This table gives computed maximum gap near the Fermi level and defect formation energy for 8 point defects in crystals that contain antimony. The calculations used r2SCAN+rVV10 as implemented in VASP.

| crystal | crystal structure | defect | max. gap near the Fermi level (eV) | defect formation energy (eV) |
|---|---|---|---|---|
| Ge2Sb2Te5 | P-3m1 | Sb-on-Ge antisite, cell of 36 atoms | 0.219 | 0.42 |
| GeBi3SbSe7 | P3m1 | Sb-on-Se antisite (site 5 of 7), cell of 36 atoms | 0.425 | 1.68 |
| GeSb2S4 | R3m | Sb vacancy (site 2 of 2), cell of 27 atoms | 0.277 | 0.52 |
| Al4Sb2AsP | R3m | Sb-on-P antisite, cell of 32 atoms | 0.614 | 0.79 |
| GeSb2Te4 | R3m | Sb vacancy (site 2 of 2), cell of 27 atoms | 0.384 | 0.78 |
| GeSb4Te7 | P-3m1 | Ge-on-Sb antisite (site 1 of 2), cell of 36 atoms | 0.294 | 0.40 |
| GeBiSbTe4 | R3m | Ge interstitial, cell of 29 atoms | 0.327 | 2.00 |
| ScGe2SbTe5 | P3m1 | Te vacancy (next to 3 Sc), cell of 35 atoms | 0.635 | 3.49 |

A higher defect formation energy usually goes with a larger maximum gap near the Fermi level in this set. The Ge interstitial in GeBiSbTe4 and the Sb-on-P antisite in Al4Sb2AsP form an exception. The Ge interstitial in GeBiSbTe4 leads in defect formation energy, with 2.00 eV against 0.79 eV. Its maximum gap near the Fermi level is smaller nonetheless, with 0.327 eV against 0.614 eV. The Sb-on-P antisite in Al4Sb2AsP and the Sb vacancy in GeSb2Te4 have nearly the same defect formation energy, at 0.79 eV and 0.78 eV. Their maximum gaps near the Fermi level differ clearly, at 0.614 eV and 0.384 eV. The maximum gap near the Fermi level spans from 0.219 eV for the Sb-on-Ge antisite in Ge2Sb2Te5 to 0.635 eV for the Te vacancy in ScGe2SbTe5. The defects are neutral. Their energies refer to atoms exchanged with the pure elements.